**Phonon-limited resistivity at 300 K, c-axis product of resistivity and mean free path and density of states near the Fermi level calculated for crystals of space group I4mm**

The phonon-limited resistivity at 300 K, c-axis product of resistivity and mean free path and density of states near the Fermi level of 9 crystals of space group I4mm are listed in the table below. All values were calculated at the PBEsol level with the unnamed code.

| crystal | resistivity from phonons at 300 K (μΩ cm) | c-axis product of resistivity and mean free path (×10⁻¹⁶ Ω m²) | DOS within 0.2 eV of the Fermi level (states/eV per atom) |
|---|---|---|---|
| ZrHfAlN3 | 17.77 | 65.7 | 0.192 |
| HfTi2CN2 | 18.29 | 18.2 | 0.313 |
| SrNiGe3 | 17.94 | 20.3 | 0.330 |
| BaIn2AuGe | 23.63 | 40.6 | 0.338 |
| BaGa3Cu | 21.82 | 19.7 | 0.419 |
| NbWMo | 3.81 | 9.9 | 0.424 |
| SrMg2AlIn | 17.69 | 15.0 | 0.551 |
| TiAlIr | 46.45 | 13.8 | 0.852 |
| TaNbMo | 9.30 | 9.2 | 0.875 |

On the whole, crystals with a larger c-axis product of resistivity and mean free path are found to have a lower density of states near the Fermi level. A deviation is observed for BaIn2AuGe compared with HfTi2CN2. Its c-axis product of resistivity and mean free path is larger (40.6 ×10⁻¹⁶ Ω m² against 18.2 ×10⁻¹⁶ Ω m²), but its density of states near the Fermi level (0.338 states/eV per atom) is higher than that of HfTi2CN2 (0.313 states/eV per atom). The density of states near the Fermi level ranges from 0.192 states/eV per atom for ZrHfAlN3 to 0.875 states/eV per atom for TaNbMo.